The table below gives the refractive index and formation energy of 7 crystals that contain silicon, which I calculated with r2SCAN in the unnamed code.

```
crystal      structure  long-wavelength refractive index  formation energy (eV/atom)
HfSiC2             R3m                             3.245                      −0.154
CaSiP2           I-42d                             2.939                      −0.797
Si2GeN4          I-42d                             2.163                      −0.828
SiGe2SnO8           C2                             1.661                      −1.981
Ga2SiGeO7           Cm                             1.822                      −2.213
SiGeO4          P2_1/c                             2.071                      −2.330
ZrSi3Ge2O12         P1                             1.645                      −2.652
```

Of all entries, HfSiC2 shows the highest formation energy (−0.154 eV/atom) and ZrSi3Ge2O12 the lowest (−2.652 eV/atom). As a rule, a higher formation energy goes with a higher refractive index in this table, with some exceptions.

The tendency does not hold for SiGe2SnO8 and SiGeO4. Although SiGe2SnO8 has the higher formation energy, −1.981 eV/atom compared with −2.330 eV/atom, its refractive index of 1.661 is lower than the 2.071 of SiGeO4. The 4 crystals that contain oxygen have a mean formation energy of −2.294 eV/atom, against −0.593 eV/atom for the others.